We have now completed PBE+U calculations in VASP 6.6.1 for 9 crystals that contain oxygen, and the table below gives the resulting maximum atomic spin moment and formation energy for each of them.

| crystal | structure | max. spin moment of an atom (μB) | formation energy (eV/atom) |
|---|---|---|---|
| TlFeSn2O6 | P4mm | 3.74 | −1.51 |
| K2Li4Mn2O5 | P2_1/c | 4.43 | −1.79 |
| CsFeSnO4 | Imm2 | 4.19 | −1.83 |
| LiMnAs2O7 | C2 | 3.85 | −1.89 |
| Na2Mn3AsO8 | R-3m | 3.92 | −1.93 |
| V3BiO6 | Cc | 1.89 | −2.12 |
| CsMnAlO4 | Imm2 | 3.11 | −2.33 |
| Rb2CaV4O12 | I-4 | 0.00 | −2.54 |
| LuV3O9 | P2_1/m | 0.00 | −2.64 |

There is a general tendency for the formation energy to be higher where the maximum atomic spin moment is larger, even if not every crystal follows it. This tendency does not hold everywhere. CsFeSnO4 has a larger maximum atomic spin moment than TlFeSn2O6 (4.19 μB against 3.74 μB), yet its formation energy of −1.83 eV/atom is lower than the −1.51 eV/atom of TlFeSn2O6. The mean maximum atomic spin moment of the 3 crystals that contain vanadium is 0.63 μB. The crystals that remain have a mean maximum atomic spin moment of 3.87 μB.